We calculated the bulk modulus, shear modulus, density and mean nearest-neighbour distance of 13 crystals that contain zirconium with SCAN, using VASP, and collected the results in the table.

```json
[
  {"crystal": "ZrC", "structure": "rock salt", "bulk modulus (GPa)": 231.6, "shear modulus (GPa)": 171.70, "density (g/cm³)": 6.579, "mean nearest-neighbour distance (Å)": 2.3531},
  {"crystal": "ZrN", "structure": "rock salt", "bulk modulus (GPa)": 265.5, "shear modulus (GPa)": 155.71, "density (g/cm³)": 7.252, "mean nearest-neighbour distance (Å)": 2.2924},
  {"crystal": "CaZrAl2O6", "structure": "P4/mmm", "bulk modulus (GPa)": 222.3, "shear modulus (GPa)": 154.07, "density (g/cm³)": 4.825, "mean nearest-neighbour distance (Å)": 1.9641},
  {"crystal": "SrZrAl2O6", "structure": "P4/mmm", "bulk modulus (GPa)": 219.8, "shear modulus (GPa)": 152.72, "density (g/cm³)": 5.478, "mean nearest-neighbour distance (Å)": 1.9770},
  {"crystal": "ZrAl2PbO6", "structure": "P4/mmm", "bulk modulus (GPa)": 221.6, "shear modulus (GPa)": 142.14, "density (g/cm³)": 7.394, "mean nearest-neighbour distance (Å)": 1.9820},
  {"crystal": "MgZrAl2O6", "structure": "P4/mmm", "bulk modulus (GPa)": 221.3, "shear modulus (GPa)": 123.90, "density (g/cm³)": 4.669, "mean nearest-neighbour distance (Å)": 1.9479},
  {"crystal": "Ba2ZrSnO6", "structure": "P4/mmm", "bulk modulus (GPa)": 166.6, "shear modulus (GPa)": 105.18, "density (g/cm³)": 6.663, "mean nearest-neighbour distance (Å)": 2.2433},
  {"crystal": "SrZrO3", "structure": "cubic perovskite", "bulk modulus (GPa)": 168.4, "shear modulus (GPa)": 97.90, "density (g/cm³)": 5.292, "mean nearest-neighbour distance (Å)": 2.2439},
  {"crystal": "ZrRu", "structure": "CsCl type", "bulk modulus (GPa)": 196.2, "shear modulus (GPa)": 94.36, "density (g/cm³)": 9.246, "mean nearest-neighbour distance (Å)": 2.8202},
  {"crystal": "Ba2ZrPbO6", "structure": "P4/mmm", "bulk modulus (GPa)": 146.1, "shear modulus (GPa)": 86.46, "density (g/cm³)": 7.292, "mean nearest-neighbour distance (Å)": 2.2801},
  {"crystal": "PbZrO3", "structure": "cubic perovskite", "bulk modulus (GPa)": 174.3, "shear modulus (GPa)": 85.65, "density (g/cm³)": 8.023, "mean nearest-neighbour distance (Å)": 2.2493},
  {"crystal": "ZrSnO3", "structure": "cubic perovskite", "bulk modulus (GPa)": 172.1, "shear modulus (GPa)": 79.83, "density (g/cm³)": 6.029, "mean nearest-neighbour distance (Å)": 2.2424},
  {"crystal": "ZrPtGe", "structure": "half-Heusler", "bulk modulus (GPa)": 171.0, "shear modulus (GPa)": 79.18, "density (g/cm³)": 10.378, "mean nearest-neighbour distance (Å)": 2.6520}
]
```

In most cases a crystal with a higher bulk modulus than another also has a higher shear modulus. One pair that goes against it is PbZrO3 (bulk modulus 174.3 GPa, shear modulus 85.65 GPa) and Ba2ZrSnO6 (bulk modulus 166.6 GPa, shear modulus 105.18 GPa). PbZrO3 has the higher bulk modulus, yet its shear modulus is lower.